**Crystals that contain cobalt: degrees of spin polarisation near the Fermi level**

The degrees of spin polarisation near the Fermi level of 11 crystals that contain cobalt were calculated with PBE in FLEUR and are listed below. Structural relaxation was done separately, with PBEsol. Unlike the other columns, the mean atomic mass is not a result of the calculations but of the formula.

| crystal | mean atomic mass (u) | degree of spin polarisation (%) |
|---|---|---|
| Co2AgSn (Pmm2) | 86 | 65 |
| CoNiRu2 (P2/m) | 80 | 11 |
| Co5Ru3 (P3m1) | 75 | 14 |
| Co3Ag (Pmmm) | 71 | 72 |
| Mn5Co4Pt (P4/mmm) | 71 | 77 |
| ZnCo (WC type) | 62 | 63 |
| FeCoNi2 (R3m) | 58 | 73 |
| MnFeCoNi5 (Pmm2) | 58 | 14 |
| FeCo (I4_1/amd) | 57 | 40 |
| Ti3Co5 (Im-3m) | 55 | 52 |
| Al3Co2Ni2 (R-3m) | 45 | 45 |

The mean atomic mass does not follow the degree of spin polarisation near the Fermi level in any clear way. Of all entries, Mn5Co4Pt has the highest degree of spin polarisation near the Fermi level and CoNiRu2 the lowest: 77 % and 11 %.